# Density of states near the Fermi level and work function for a set of films that contain aluminium

The entries in the table are the density of states near the Fermi level and work function of 7 films that contain aluminium, computed with LDA in GPAW 26.7.0.

| crystal | crystal structure | film | DOS within 0.2 eV of the Fermi level (states/eV per atom) | work function (eV) |
|---|---|---|---|---|
| AlNi(10-11) | P6/mmm | 10.5 Å | 0.53 | 4.488 |
| Al4CuRu(11-20) | R-3m | 8.1 Å | 0.47 | 4.627 |
| Al8Co3(100) | C2/m | 12.1 Å | 0.38 | 4.201 |
| NbAlRu2(110) | Heusler | 4.3 Å | 0.83 | 4.860 |
| NaAlSi(100) | P4/nmm | 6.1 Å | 0.29 | 3.953 |
| Al2CoCu(010) | Cmmm | 9.8 Å | 0.79 | 4.742 |
| LiAl(110) | – | 11 Å, Li at the surface | 0.24 | 4.179 |

- There is a general tendency in the table for the work function to be larger when the density of states near the Fermi level is higher.
- An exception is found in AlNi(10-11) and Al4CuRu(11-20), where the crystal with the higher density of states near the Fermi level, AlNi(10-11) (0.53 states/eV per atom against 0.47 states/eV per atom), has the smaller work function, 4.488 eV against 4.627 eV.
- The work function ranges from 3.953 eV for NaAlSi(100) to 4.860 eV for NbAlRu2(110).